For 18 crystals of space group P-6m2, the density and elastic constant C12 were calculated with PET-OMat-S using UPET 0.3.1, and the results are collected below.

```
crystal	density (g/cm³)	C12 (GPa)
Cr2AsP	5.8	19.03
TaNb4P5	7.3	119.80
NaSmNi4Si2	5.7	76.77
Ru3Ge2	9.4	218.33
ZnCo4Pb	10.3	141.38
SiGe	3.8	43.69
Ru3MoSi4	7.7	100.06
DyFePt4	15.5	116.33
CoCu2Sn	7.8	111.17
Ta4AlInC2	12.2	101.81
Y2MgTiS6	3.1	63.50
Co2CuAg	9.2	138.65
Cr4GaInC2	7.2	66.06
WMoN2	12.6	206.20
MnFe2Co	9.1	98.85
NbCo6Si2Ge4	8.0	95.94
MgHfCu2O4	6.6	132.01
Si3GePb2	5.7	33.61
```

The elastic constant C12 is highest for Ru3Ge2, at 218.33 GPa, and lowest for Cr2AsP, at 19.03 GPa. A higher density mostly goes with a higher elastic constant C12, though not in every case.

The trend does not hold for MnFe2Co and MgHfCu2O4, among others: MnFe2Co has the higher density of the two (9.1 g/cm³ against 6.6 g/cm³) but a lower elastic constant C12 (98.85 GPa against 132.01 GPa). The mean elastic constant C12 is 70.01 GPa among the 5 crystals that contain silicon and 117.93 GPa among the rest.